The following table gives the density, formation energy and mean nearest-neighbour distance of 9 crystals of space group P2/m. The values are results of PBE calculations carried out in VASP 6.6.1.

| crystal | density (g/cm³) | formation energy (eV/atom) | mean nearest-neighbour distance (Å) |
|---|---|---|---|
| CaEuMn4P4 | 5.2 | -0.7494 | 2.3985 |
| NbW2MoSi8 | 7.8 | -0.4091 | 2.6322 |
| TaSbO5 | 6.4 | -2.0075 | 1.9500 |
| Ti3TaO8 | 5.6 | -2.9682 | 1.9655 |
| CrAgWS4 | 5.5 | -0.4297 | 2.3802 |
| W3Mo | 16.7 | 0.0003 | 2.7496 |
| ZnGaS2Cl | 3.7 | -0.5233 | 2.4079 |
| SrCaAl4Si4 | 2.6 | -0.2972 | 2.6336 |
| MgAl5 | 2.5 | 0.0050 | 2.8609 |

Of the crystals in the table, MgAl5 has the highest formation energy, at 0.0050 eV/atom, and Ti3TaO8 the lowest, at -2.9682 eV/atom. Sorting the table by mean nearest-neighbour distance shows the formation energy increasing for the most part. The tendency fails for CaEuMn4P4 relative to CrAgWS4: the mean nearest-neighbour distance is larger for CaEuMn4P4 (2.3985 Å, as against 2.3802 Å), whereas the formation energy is lower (-0.7494 eV/atom, as against -0.4297 eV/atom).